**Computed minimum optical phonon frequency and effective hole mass of crystals that contain selenium**

I calculated the minimum optical phonon frequency and effective hole mass of 12 crystals that contain selenium with PBEsol, using VASP, and collected the results in the following table.

| crystal | min. optical phonon at Γ (cm⁻¹) | hole mass (mₑ) |
|---|---|---|
| Be5SeS4 (I-4m2) | 115.17 | 0.5 |
| NaLiY2Se4 (C2/m) | 80.12 | 0.4 |
| Zn4TeSe2S (P-42m) | 67.74 | 0.2 |
| AlGaCdSe4 (I-4) | 63.06 | 0.3 |
| MgPb2TeSe2 (P-3m1) | 51.54 | 0.2 |
| Be4CdSe3S2 (I-4m2) | 47.66 | 0.7 |
| LiLu4AlSe8 (F-43m) | 38.99 | 0.4 |
| ZnBeCdSe3 (P3m1) | 37.20 | 0.3 |
| Mg2Zn3Se2S3 (R3m) | 34.25 | 0.4 |
| Be5CdSe6 (P3m1) | 33.41 | 0.5 |
| HgSe (P3_121) | 25.63 | 3.8 |
| Zn5Se4S (I-4m2) | -52.50 | 0.2 |

No clear relation between minimum optical phonon frequency and effective hole mass could be seen in this table. For the 4 crystals that contain zinc, the mean minimum optical phonon frequency came to 21.67 cm⁻¹, compared with 56.95 cm⁻¹ for all the others. Be5SeS4 came out with the highest minimum optical phonon frequency, 115.17 cm⁻¹, and Zn5Se4S with the lowest minimum optical phonon frequency, -52.50 cm⁻¹. A negative entry in the phonon table marked an imaginary frequency. We took this to mean that the structure was not stable as it was set up.